### Density, maximum zone-centre phonon frequency without LO shift and band gap for a set of crystals that contain germanium

The following table summarises the density, maximum zone-centre phonon frequency without LO shift and band gap of 6 crystals that contain germanium, each calculated with r2SCAN as implemented in GPAW.

\begin{tabular}{lrrr}
\hline
crystal & density (g/cm³) & max. phonon at Γ, no LO shift (cm⁻¹) & band gap (eV) \\
\hline
Si7Ge (I-42m) & 2.724 & 512.32 & 0.693 \\
SiGe (Ama2) & 3.897 & 480.10 & 0.660 \\
TiGe (zinc blende) & 4.065 & 259.08 & 0.417 \\
Ge2TeSe (P4/mmm) & 5.998 & 90.87 & 0.000 \\
BaAlGe (P-6m2) & 4.580 & 342.89 & 0.000 \\
GePb (zinc blende) & 7.323 & 185.64 & 0.000 \\
\hline
\end{tabular}

In most cases, a larger band gap goes together with a lower density.